The table lists the distance to the site's neighbours and change in volume per atom of 10 point defects in crystals that contain oxygen, calculated with PBEsol in the unnamed plane-wave code.

\begin{tabular}{lrrrr}
\hline
crystal & crystal structure & defect & mean distance to neighbours (Å) & change in volume (\%) \\
\hline
MgGeO3 & R-3 & 16.7\% S & 2.527 & 20.514 \\
Si2N2O & Cmc2\_1 & 25\% Sb & 2.473 & 5.186 \\
MgZnO2 & C2/m & Au-doped, cell of 24 atoms & 2.293 & 3.985 \\
ZnO & rock salt & 3.7\% Y & 2.226 & 2.706 \\
MgO & rock salt & Ti-doped, cell of 54 atoms & 2.147 & 0.629 \\
HfO2 & rutile & 12.5\% N & 2.145 & 1.610 \\
CaVO2 & C2/m & Ti-doped, cell of 32 atoms & 2.145 & 0.130 \\
Pt2PbO4 & P-1 & Ag-doped, cell of 28 atoms & 2.082 & 0.616 \\
AlAgO2 & P6\_3/mmc & Au-doped, cell of 32 atoms & 2.056 & 0.142 \\
Sr3Ti2O7 & I4/mmm & Sc-doped, cell of 48 atoms & 2.040 & 1.468 \\
\hline
\end{tabular}

The largest change in volume per atom belongs to MgGeO3 with 16.7% S and the smallest change in volume per atom to Ti-doped CaVO2. The change in volume per atom and the distance to the site's neighbours broadly move together: crystals with a larger change in volume per atom generally have a larger distance to the site's neighbours.

Sc-doped Sr3Ti2O7 and Ti-doped CaVO2 run against this: Sc-doped Sr3Ti2O7 has the larger change in volume per atom (1.468 % against 0.130 %), yet its distance to the site's neighbours is smaller, 2.040 Å against 2.145 Å. Splitting the table, the 3 crystals that contain magnesium give a mean change in volume per atom of 8.376 %, and the rest give 1.694 %.